The following table contains calculated values of distance to the site's neighbours and change in volume per atom for 13 point defects in crystals that contain niobium. The calculations were carried out in MACE with MACE-MPA-0.

```
crystal    crystal structure                                            defect  mean distance to neighbours (Å)  change in volume (%)
Nb3B2                 P4/mbm                         P-doped, cell of 30 atoms                            2.004                  1.54
Ti2NbMoN4              P-3m1                         W-doped, cell of 32 atoms                            2.179                  0.00
TaNbC2                 P-3m1                                          12.5% Sb                            2.182                  0.66
Nb2C               CdI2 type                         N-doped, cell of 27 atoms                            2.188                 −0.24
Ba2LaNbO6               C2/m                        Sc-doped, cell of 40 atoms                            2.190                 −2.50
Nb4C3N                 P-6m2                                             25% W                            2.212                 −3.51
NbN                  WC type  3.7% C, −0.5% biaxial strain in the (0001) plane                            2.235                  0.11
TiTa2NbC4               Cmmm                                             25% B                            2.260                  2.43
TaNb3N4                P-6m2                                             25% O                            2.277                 −0.40
Nb3MoN4                 Pmm2                                          16.7% Sb                            2.380                  3.16
Li3NbS4                P-43m                                          16.7% Ga                            2.828                  5.32
Nb3Sn                  Pm-3n                                            25% As                            2.892                 −2.52
Nb6InSn                 Pm-3                        Sb-doped, cell of 32 atoms                            2.959                 −0.02
```

If the distance to the site's neighbours and the change in volume per atom of the crystals are compared, no clear pattern is found. The change in volume per atom ranges from −3.51 % for Nb4C3N with 25% W to 5.32 % for Li3NbS4 with 16.7% Ga.